The longitudinal speed of sound, elastic constant C44 and minimum optical phonon frequency of crystals of space group P3m1 that contain sulfur

In this table you will find 10 crystals of space group P3m1 that contain sulfur. I computed their longitudinal speed of sound, elastic constant C44 and minimum optical phonon frequency with Stillinger-Weber, running LAMMPS 22 Jul 2025.

| crystal | longitudinal speed of sound (km/s) | C44 (GPa) | min. optical phonon at Γ (cm⁻¹) |
|---|---|---|---|
| Hg3TeS2 | 3.154 | 17.67 | 37.25 |
| CdHg5Te3S3 | 3.134 | 17.13 | 21.37 |
| Zn6Te3Se2S | 4.913 | 27.58 | 34.93 |
| CdHg2Te2S | 3.179 | 16.72 | 35.33 |
| Zn4Cd4Te5S3 | 4.101 | 23.19 | 23.80 |
| Cd4Te2SeS | 3.799 | 23.64 | 41.74 |
| Hg6Se5S | 3.134 | 17.68 | 22.40 |
| Cd3HgSe2S2 | 4.107 | 29.07 | 46.40 |
| Hg4Se3S | 3.177 | 18.03 | 32.07 |
| Zn5HgS6 | 4.735 | 20.89 | 32.73 |

I would single out Zn4Cd4Te5S3 and Cd3HgSe2S2: close in longitudinal speed of sound (4.101 km/s, 4.107 km/s), clearly apart in elastic constant C44 (23.19 GPa, 29.07 GPa). If I compare two crystals from the table, the one with the higher longitudinal speed of sound more often than not has the higher elastic constant C44. Not every pair fits. For CdHg2Te2S and Hg6Se5S the longitudinal speed of sound is 3.179 km/s and 3.134 km/s, the elastic constant C44 16.72 GPa and 17.68 GPa, so CdHg2Te2S has the lower elastic constant C44 in spite of its higher longitudinal speed of sound. Among the 3 crystals that contain zinc, the longitudinal speed of sound averages 4.583 km/s. Among the others it averages 3.383 km/s.